PBE calculations in VASP 6.6.1 gave the density and effective hole mass listed here for 11 crystals of space group P2_1.

```
crystal    density (g/cm³)  hole mass (mₑ)
YNbO4                  5.6             2.0
YAlInN3                5.2             1.9
Mg2SiSnN4              4.2             1.9
Cs2GaBSe6              4.1             1.7
Mg2SiGeN4              3.7             1.6
SiGeS4                 2.5             1.6
NaBiP2Se6              4.7             1.3
YScAlN3                4.0             1.2
YAlBN3                 4.5             1.1
Hf2AsClO2              8.5             0.6
Hf2AsBrO2              9.0             0.6
```

Hf2AsBrO2 has the highest density in the table, 9.0 g/cm³, and SiGeS4 the lowest density, 2.5 g/cm³. There is no clear link between effective hole mass and density here. The 3 crystals that contain oxygen have a mean density of 7.7 g/cm³, the others one of 4.1 g/cm³.

Measured volumes are usually slightly smaller than those from PBE, so its densities are slightly low.